### Calculated ionisation energy and electron affinity of sheets that contain sulfur

Calculations with HSE06 in VASP gave the ionisation energy and electron affinity of 14 sheets that contain sulfur, which are collected in this table. Before these calculations, all structures had been relaxed with PBEsol.

<table>
<tr><th>crystal</th><th>ionisation energy (eV)</th><th>electron affinity (eV)</th></tr>
<tr><td>W3Se2S4</td><td>5.8</td><td>3.42</td></tr>
<tr><td>ZrSnS4</td><td>7.2</td><td>5.99</td></tr>
<tr><td>Zr3SeS5</td><td>6.8</td><td>5.00</td></tr>
<tr><td>CdSnAs2S6</td><td>6.2</td><td>4.19</td></tr>
<tr><td>CrSBr</td><td>6.9</td><td>4.90</td></tr>
<tr><td>WTeS</td><td>5.1</td><td>3.25</td></tr>
<tr><td>Ge4Se3S</td><td>4.5</td><td>3.11</td></tr>
<tr><td>Sn4TeSeS2</td><td>4.2</td><td>3.11</td></tr>
<tr><td>CdSnP2S6</td><td>6.0</td><td>3.46</td></tr>
<tr><td>CdSnSb2S6</td><td>6.1</td><td>4.46</td></tr>
<tr><td>HfSn2Se5S</td><td>6.4</td><td>5.32</td></tr>
<tr><td>Sn3Se4S2</td><td>6.6</td><td>5.02</td></tr>
<tr><td>Ge4Te3S</td><td>4.2</td><td>3.31</td></tr>
<tr><td>GeSn2Se4S2</td><td>6.4</td><td>5.25</td></tr>
</table>

The 3 crystals that contain tellurium had a mean electron affinity of 3.22 eV, the others one of 4.56 eV. Crystals with a higher ionisation energy mostly had a larger electron affinity as well. CrSBr and HfSn2Se5S went against this. With an ionisation energy of 6.9 eV, CrSBr exceeded HfSn2Se5S, at 6.4 eV, yet the electron affinity of CrSBr was 4.90 eV and thus smaller than the 5.32 eV of HfSn2Se5S. The values for Zr3SeS5 and GeSn2Se4S2 did not follow the tendency either. The ionisation energy was 6.8 eV for Zr3SeS5 and 6.4 eV for GeSn2Se4S2, so it was higher for Zr3SeS5, and yet the electron affinity of Zr3SeS5, at 5.00 eV, was smaller than the 5.25 eV of GeSn2Se4S2.